C-axis product of resistivity and mean free path, mean nearest-neighbour distance, density and Drude plasma energy of crystals that contain yttrium

The table lists the c-axis product of resistivity and mean free path, mean nearest-neighbour distance, density and Drude plasma energy of 10 crystals that contain yttrium, as calculated with PBEsol in the unnamed code.

\begin{tabular}{lrrrrr}
\hline
crystal & structure & c-axis product of resistivity and mean free path (×10⁻¹⁶ Ω m²) & mean nearest-neighbour distance (Å) & density (g/cm³) & Drude plasma energy (eV) \\
\hline
YC2 & I4/mmm & 8.15 & 1.675 & 4.643 & 7.04 \\
YC2 & P6/mmm & 7.95 & 1.986 & 6.474 & 7.75 \\
Y3N2 & R-3m & 74.30 & 2.370 & 5.434 & 2.98 \\
YSi2 & I4/mmm & 12.15 & 2.432 & 3.855 & 5.49 \\
YRu2Si2 & I4/mmm & 9.32 & 2.514 & 7.091 & 4.71 \\
YOs2Si2 & I4/mmm & 8.70 & 2.536 & 10.639 & 4.98 \\
YAl2Si2 & P-3m1 & 95.07 & 2.581 & 3.369 & 4.68 \\
Y2Si & R-3m & 23.23 & 2.809 & 3.985 & 2.79 \\
Y3Sb2S & P-3m1 & 48.34 & 2.923 & 5.836 & 3.35 \\
Y3Mg2Zn & P-3m1 & 17.61 & 3.151 & 4.250 & 3.01 \\
\hline
\end{tabular}

Among the listed crystals, the Drude plasma energy is highest for YC2 (P6/mmm), at 7.75 eV, and lowest for Y2Si, at 2.79 eV. In general, the c-axis product of resistivity and mean free path is smaller where the Drude plasma energy is higher. YAl2Si2 and Y2Si go against this. Although the Drude plasma energy of YAl2Si2 (4.68 eV) is higher than that of Y2Si (2.79 eV), a larger c-axis product of resistivity and mean free path is obtained for YAl2Si2: 95.07 ×10⁻¹⁶ Ω m² against 23.23 ×10⁻¹⁶ Ω m². A nearly equal Drude plasma energy (4.71 eV and 4.68 eV) does not imply a similar c-axis product of resistivity and mean free path, as is seen for YRu2Si2 and YAl2Si2, with 9.32 ×10⁻¹⁶ Ω m² and 95.07 ×10⁻¹⁶ Ω m².